Energy above the bulk and mean nearest-neighbour distance of sheets that contain bismuth

For 15 sheets that contain bismuth, the energy above the bulk and mean nearest-neighbour distance were calculated with SevenNet-l3i5+D3(BJ), using SevenNet 0.13.0, and are listed in the table.

| crystal | form | energy above the bulk (J/m²) | mean nearest-neighbour distance (Å) |
|---|---|---|---|
| LuBiS2O | 2 layers | 0.725 | 2.445 |
| Bi2Sb2Te2SeS3 | 2 layers | 0.455 | 2.712 |
| Bi2PICl2 | single layer | 0.331 | 2.759 |
| BiAsTeSe2 | single layer | 0.335 | 2.805 |
| Bi2Se2S | single layer | 0.401 | 2.879 |
| Bi2Se3 | single layer | 0.391 | 2.903 |
| Bi2Sb2Te3Se3 | single layer | 0.434 | 2.906 |
| BiSbTeSe2 | 2 layers | 0.398 | 2.907 |
| MnBi2Te4 | single layer | 0.454 | 2.949 |
| Bi2Te2S | 2 layers | 0.442 | 2.973 |
| BiTeCl | single layer | 0.265 | 2.974 |
| BiSb3Te6 | single layer | 0.449 | 3.012 |
| BiSbTe2Se | 3 layers | 0.423 | 3.013 |
| BiSbTe3 | single layer | 0.452 | 3.038 |
| Bi2Te2Se | 3 layers | 0.414 | 3.054 |

Across these entries, the mean nearest-neighbour distance and the energy above the bulk vary without an evident pattern between them.